Crystals that contain germanium: effective electron mass and band gap

Listed here are 6 crystals that contain germanium with their effective electron mass and band gap, calculated at the SCAN level using VASP 6.6.1. The crystal structures were relaxed beforehand with a different method, PBEsol.

```
crystal     structure  electron mass (mₑ)  band gap (eV)
ZrGeO4         I4_1/a                0.90          4.506
Hf2GeSnO8        Cmmm                0.36          2.539
MgCdGe2O6          R3                0.27          3.073
HfGeO4          P-4m2                0.27          1.457
Si2Ge3SnN8       Imm2                0.24          2.531
SrGeCO           P3m1                0.15          1.140
```

At 4.506 eV, the band gap of ZrGeO4 is the largest in the set. The smallest band gap belongs to SrGeCO, with 1.140 eV. A larger effective electron mass usually goes together with a larger band gap in this table. The tendency does not hold for Hf2GeSnO8 and MgCdGe2O6. The effective electron mass is 0.36 mₑ for Hf2GeSnO8 and 0.27 mₑ for MgCdGe2O6, so it is larger for Hf2GeSnO8, whereas the band gap of Hf2GeSnO8 (2.539 eV) is smaller than that of MgCdGe2O6 (3.073 eV).